In the table, 12 crystals of space group R32 are given with their band gaps, which were obtained from LAK calculations in VASP. Prior to these calculations, the structures were relaxed with PBE. Unlike the other columns, the mean atomic mass follows directly from the formula. These results do not indicate which of the crystals can be made. Some of them have so far existed only on paper.

```
crystal    mean atomic mass (u)  band gap (eV)
Al5BN6                     19.1           4.56
LaAl2BiO6                  49.8           3.37
KLiTa2O6                   50.4           3.18
YAl5N6                     25.7           3.05
ZrAl2PbO6                  44.8           2.60
GaInO3                     46.5           2.29
CdSnO3                     55.8           1.21
SrSnBi2O6                  72.0           1.12
Li5Sb                      26.1           0.00
Li5Bi                      40.6           0.00
Hf3Ga2W3                  153.3           0.00
Li5As                      18.3           0.00
```

Between mean atomic mass and band gap, no clear connection can be made out for these crystals. Averaged over the 4 crystals that contain aluminium, the band gap is 3.40 eV. For the remaining crystals, the average is 0.98 eV. The mean atomic mass of YAl5N6, 25.7 u, is close to that of Li5Sb, 26.1 u. The band gap, however, is 3.05 eV for YAl5N6 and 0.00 eV for Li5Sb.